**Crystals of three elements: calculated mean nearest-neighbour distance and maximum zone-centre phonon frequency without LO shift**

The following table summarises the mean nearest-neighbour distance and maximum zone-centre phonon frequency without LO shift obtained so far for 12 crystals of three elements. Every value comes from a calculation with LDA, run in CP2K 2026.2.

| crystal | mean nearest-neighbour distance (Å) | max. phonon at Γ, no LO shift (cm⁻¹) |
|---|---|---|
| Sc2AlN3 (Immm) | 2.1072 | 643.35 |
| YSc2N3 (P-3m1) | 2.2664 | 626.21 |
| GaInS3 (Cmc2_1) | 2.3194 | 390.15 |
| Ga3AlAs4 (P3m1) | 2.4321 | 372.66 |
| MoTeS (R3m) | 2.5049 | 419.40 |
| SiGe2Sn3 (P3m1) | 2.5364 | 346.51 |
| HgCdSe2 (P3m1) | 2.6224 | 189.16 |
| AlTlCu (Fmmm) | 2.6405 | 369.99 |
| MoSnTe4 (P2/m) | 2.7412 | 209.23 |
| Sb2Te2S (R3m) | 2.8949 | 207.60 |
| GeBi2Te4 (I-4m2) | 2.9904 | 107.15 |
| GeBi2I2 (R-3m) | 3.0307 | 151.93 |

The highest maximum zone-centre phonon frequency without LO shift in the table belongs to Sc2AlN3 (643.35 cm⁻¹), and the lowest to GeBi2Te4 (107.15 cm⁻¹). On the whole, crystals with a higher maximum zone-centre phonon frequency without LO shift tend to have a smaller mean nearest-neighbour distance, although the trend is not without exceptions.

Against this trend, MoSnTe4 combines a higher maximum zone-centre phonon frequency without LO shift than HgCdSe2 (209.23 cm⁻¹ versus 189.16 cm⁻¹) with a mean nearest-neighbour distance that is larger (2.7412 Å versus 2.6224 Å). Taking the mean maximum zone-centre phonon frequency without LO shift separately, we obtain 201.86 cm⁻¹ for the 3 crystals that contain germanium and 380.86 cm⁻¹ for all others.